**Elastic constant C12 and lattice parameter a for a set of crystals of space group P3m1 that contain selenium**

The table below lists the elastic constant C12 and lattice parameter a of 11 crystals of space group P3m1 that contain selenium, as calculated with SevenNet-0+D3(BJ) in SevenNet 0.13.0.

| crystal | C12 (GPa) | a (Å) |
|---|---|---|
| W4Te3Se5 | 78.8 | 3.3666 |
| Zn4TeSe3 | 52.7 | 4.0705 |
| Mg2Cd2TeSe3 | 40.2 | 4.3267 |
| Mg4TeSe3 | 39.4 | 4.2631 |
| ZrSeS | 34.7 | 3.6815 |
| GaIn3Se3S | 32.5 | 3.9274 |
| In4Se3S | 32.5 | 3.9850 |
| Ga2In2TeSe3 | 26.8 | 3.9752 |
| Al3Ga5Se6S2 | 26.1 | 3.7068 |
| Ga2Tl2TeSe3 | 24.5 | 4.0543 |
| In2TeSe | 24.5 | 4.1782 |

In this set of crystals, the elastic constant C12 shows no clear dependence on the lattice parameter a.